### Comparison of antimony-doped crystals that contain sulfur by substitution energy, change in volume per atom and distance to the site's neighbours

We calculated the substitution energy, change in volume per atom and distance to the site's neighbours for 10 antimony-doped crystals that contain sulfur using r2SCAN+D3(BJ) in VASP 6.6.1, and the results are gathered in the table.

<table>
<tr><th>crystal</th><th>crystal structure</th><th>defect</th><th>substitution energy (eV)</th><th>change in volume (%)</th><th>mean distance to neighbours (Å)</th></tr>
<tr><td>WMoTeS3</td><td>P3m1</td><td>Sb-doped, cell of 24 atoms</td><td>4.555</td><td>4.033</td><td>2.5684</td></tr>
<tr><td>Hf2Se3S</td><td>Pm</td><td>Sb-doped, cell of 24 atoms</td><td>3.090</td><td>-0.031</td><td>2.8833</td></tr>
<tr><td>WMoS4</td><td>R3m</td><td>Sb-doped, cell of 24 atoms</td><td>2.638</td><td>2.822</td><td>2.7606</td></tr>
<tr><td>WMoSe2S2</td><td>P-6m2</td><td>Sb-doped, cell of 24 atoms</td><td>2.377</td><td>1.559</td><td>2.7662</td></tr>
<tr><td>ZrSnSeS3</td><td>P3m1</td><td>Sb-doped, cell of 24 atoms</td><td>1.897</td><td>1.364</td><td>2.8986</td></tr>
<tr><td>Sn4SeS7</td><td>Pm</td><td>Sb-doped, cell of 24 atoms</td><td>1.134</td><td>0.439</td><td>2.6470</td></tr>
<tr><td>W2Mo2Te3S5</td><td>P3m1</td><td>Sb-doped, cell of 36 atoms</td><td>1.038</td><td>-0.127</td><td>2.7801</td></tr>
<tr><td>MoSnS4</td><td>P-6m2</td><td>Sb-doped, cell of 24 atoms</td><td>1.020</td><td>0.279</td><td>2.5837</td></tr>
<tr><td>Mo2TeSe2S</td><td>P3m1</td><td>Sb-doped, cell of 36 atoms</td><td>0.912</td><td>-0.327</td><td>2.7615</td></tr>
<tr><td>Pt3Se4S2</td><td>P3m1</td><td>Sb-doped, cell of 36 atoms</td><td>0.304</td><td>-0.758</td><td>2.6366</td></tr>
</table>

- At 4.555 eV, Sb-doped WMoTeS3 tops the table in substitution energy, while Sb-doped Pt3Se4S2 sits at the bottom with 0.304 eV.
- As a rough rule in this set, the higher the substitution energy, the larger the change in volume per atom, with some pairs breaking the pattern.
- Sb-doped Hf2Se3S runs against this trend. Its substitution energy is higher than that of Sb-doped ZrSnSeS3 (3.090 eV against 1.897 eV), yet its change in volume per atom is smaller (-0.031 % against 1.364 %).
- Averaged over the 4 crystals that contain tungsten, the substitution energy is 2.652 eV, compared with 1.393 eV for the rest.

Defect energies are given for neutral defects, with atoms exchanged with the pure elements.